The table below lists the elastic constant C33, volume per atom and Debye temperature of 9 crystals of space group P-3m1. I calculate all values with PBE in VASP.

```
crystal     C33 (GPa)  volume per atom (Å³)  elastic Debye temperature (K)
Na3ICl2         33.28                26.685                          227.6
Ge2PbSe3        89.40                25.020                          268.3
CdPb2Te2Se      62.41                31.280                          160.3
Li2HfN2        193.14                10.002                          616.3
CeCuSnH         92.15                17.921                          314.2
CeCuGeH        116.67                15.682                          380.5
Sn3TeSe2        68.10                29.291                          230.7
K2SnF6          35.12                16.574                          214.1
LuScAl2O6      288.66                11.019                          619.2
```

The volume per atom is largest for CdPb2Te2Se, at 31.280 Å³, and smallest for Li2HfN2, at 10.002 Å³. As a rule, though not a strict one, a crystal with a higher Debye temperature has a smaller volume per atom.

Ge2PbSe3 and K2SnF6 go against this: Ge2PbSe3 has the higher Debye temperature (268.3 K against 214.1 K), yet its volume per atom is larger, 25.020 Å³ against 16.574 Å³. The crystals that contain selenium (3 of them) have a mean volume per atom of 28.530 Å³, the others one of 16.314 Å³.

With PBE, volumes are usually a little above the measured values, so the densities are a little too low.